Listed below are the formation energy, mean nearest-neighbour distance and net spin moment per atom of 13 crystals that contain cerium, as calculated with PBEsol in GPAW 26.7.0.

| crystal | structure | formation energy (eV/atom) | mean nearest-neighbour distance (Å) | net moment per atom (μB) |
|---|---|---|---|---|
| Na3CeF6 | Fm-3m | −2.96 | 2.400 | 0.08 |
| Ce2AsICl2 | P4mm | −1.60 | 2.968 | 0.30 |
| CeAuSn | P6_3mc | −0.72 | 2.893 | 0.33 |
| CeGa2Ir2 | I4/mmm | −0.62 | 2.615 | 0.07 |
| CeTe | zinc blende | −0.60 | 3.067 | 0.92 |
| CeYCu4Si2Ge2 | P4mm | −0.59 | 2.511 | 0.04 |
| CeAlSi | I4_1md | −0.57 | 2.663 | 0.28 |
| CeGa2 | P6/mmm | −0.57 | 2.700 | 0.14 |
| CeCu2Ge2 | I4/mmm | −0.53 | 2.565 | 0.08 |
| CeIr3B | Pm-3m | −0.50 | 2.284 | 0.01 |
| CeMg4Ag2Pt | R-3m | −0.22 | 2.732 | 0.12 |
| CeFeRu | Imma | −0.20 | 2.618 | 0.53 |
| LaCeCu4 | F-43m | −0.04 | 2.772 | 0.13 |

Across the table, a larger mean nearest-neighbour distance is mostly found in crystals whose net spin moment per atom is larger. One exception is CeFeRu: its net spin moment per atom is larger than that of LaCeCu4 (0.53 μB against 0.13 μB), yet its mean nearest-neighbour distance is smaller, at 2.618 Å against 2.772 Å.